## Table of basal-plane phonon-limited resistivity at 300 K and density for crystals that contain lanthanum

Below are the basal-plane phonon-limited resistivity at 300 K and density of 16 crystals that contain lanthanum. Every value was computed with r2SCAN using the unnamed plane-wave code.

```
crystal	basal-plane phonon-limited resistivity at 300 K (μΩ cm)	density (g/cm³)
LaPt5 (P6/mmm)	32	16.5
LaHfN2 (R-3m)	19	10.0
LaRh3B2 (P6/mmm)	71	9.5
LaGa3Pt (I4mm)	25	9.0
LaRh2Ge2 (I4/mmm)	34	8.7
LaRu2Ge2 (I4/mmm)	31	8.6
LaCu5 (P6/mmm)	34	8.1
LaGa2 (I4_1/amd)	67	6.5
LaH (NiAs type)	52	6.4
LaTe (NiAs type)	59	6.3
La3Sb2S (P-3m1)	42	6.0
LaS (NiAs type)	53	5.4
LaAlGa (P-6m2)	36	5.3
LaSi2 (I4_1/amd)	20	4.9
LaAlSi (P-6m2)	33	4.6
LaAl4 (I4/mmm)	26	3.9
```

The table shows no clear relationship between the density and the basal-plane phonon-limited resistivity at 300 K. LaRh3B2 has the highest basal-plane phonon-limited resistivity at 300 K in the table, at 71 μΩ cm, while LaHfN2 has the lowest basal-plane phonon-limited resistivity at 300 K, at 19 μΩ cm.